## Films that contain cobalt and their calculated density of states near the Fermi level and net spin moment per atom

Calculations with r2SCAN in VASP supply the density of states near the Fermi level and net spin moment per atom of 8 films that contain cobalt, and these values make up the table below. The geometries were not optimized anew: they had been relaxed beforehand with LDA.

```
crystal	crystal structure	film	DOS within 0.2 eV of the Fermi level (states/eV per atom)	net moment per atom (μB)
Fe2CoNi(110)	P4/mmm	6.0 Å	0.64	2.1
FeCoNi(100)	C2/m	5.9 Å	0.89	1.7
FeCoNiPt(110)	P4mm	5.5 Å	0.73	1.6
CoRh(100)	Pmmn	7.8 Å	0.86	1.5
Fe2CoNi2Pt(100)	–	12 Å, Pt at the surface	0.67	1.5
MnCoSi(010)	Pnma	5.3 Å	0.56	1.5
Co4Cu(001)	Immm	6.1 Å	0.83	1.5
CoPd(10-10)	P-3m1	9.1 Å	0.74	1.1
```

In this table, the net spin moment per atom and the density of states near the Fermi level show no clear relation to each other.